### Mean nearest-neighbour distance and density for a set of crystals of space group I4mm that contain nitrogen

The calculations used PBEsol in Quantum ESPRESSO and cover 7 crystals of space group I4mm that contain nitrogen. For each, the table gives the mean nearest-neighbour distance and density.

| crystal | mean nearest-neighbour distance (Å) | density (g/cm³) |
|---|---|---|
| ScInBiN3 | 2.254 | 8.30 |
| ScGaInN3 | 2.115 | 6.71 |
| ZrTi3NbN5 | 2.105 | 6.52 |
| ZrTiVN3 | 2.053 | 6.40 |
| YScGaN3 | 2.128 | 5.65 |
| YSc2Ga2N5 | 2.103 | 5.64 |
| ScAlGaN3 | 2.030 | 5.22 |

Across the table, the mean nearest-neighbour distance spans from 2.030 Å for ScAlGaN3 up to 2.254 Å for ScInBiN3. The mean nearest-neighbour distance mostly increases with the density, so a higher density usually means a larger mean nearest-neighbour distance. The tendency does not hold for ZrTi3NbN5 and YScGaN3. Although ZrTi3NbN5 has a higher density, 6.52 g/cm³ compared with 5.65 g/cm³, its mean nearest-neighbour distance of 2.105 Å is smaller than the 2.128 Å of YScGaN3.